# Distance to the site's neighbours and change in volume per atom of point defects in crystals that contain aluminium

The table below lists distance to the site's neighbours and change in volume per atom for 11 point defects in crystals that contain aluminium, calculated with PET-OMAD-S in UPET 0.3.1.

```
crystal     crystal structure                      defect  mean distance to neighbours (Å)  change in volume (%)
Al4Ag                   P-6m2                      25% Pb                            3.331                   5.6
TiAl3                  I4/mmm                    8.33% Hg                            2.837                   2.0
La2Al6AgAu               P4mm  Pb-doped, cell of 30 atoms                            2.829                   2.0
Al5W                   P6_322  In-doped, cell of 36 atoms                            2.827                   1.2
Al8NiCuMo2             P4/mmm  Si-doped, cell of 24 atoms                            2.765                  −0.9
Al2GaSb3                 Imm2  Sn-doped, cell of 30 atoms                            2.620                   0.3
Al2PN                    P3m1                    11.1% Se                            2.401                   0.8
YSc2Al2N5                 R3m                       20% C                            2.346                   2.4
AlInAg2Se4                I-4  Si-doped, cell of 32 atoms                            2.322                  −0.1
Al2GaN3                  Pmmm  Pb-doped, cell of 48 atoms                            2.220                   3.5
AlAgO2                 Pna2_1  Ge-doped, cell of 32 atoms                            1.769                   1.2
```

There is no clear link between distance to the site's neighbours and change in volume per atom in this set. Al4Ag with 25% Pb has the largest change in volume per atom here, at 5.6 %, and Si-doped Al8NiCuMo2 the smallest, at −0.9 %.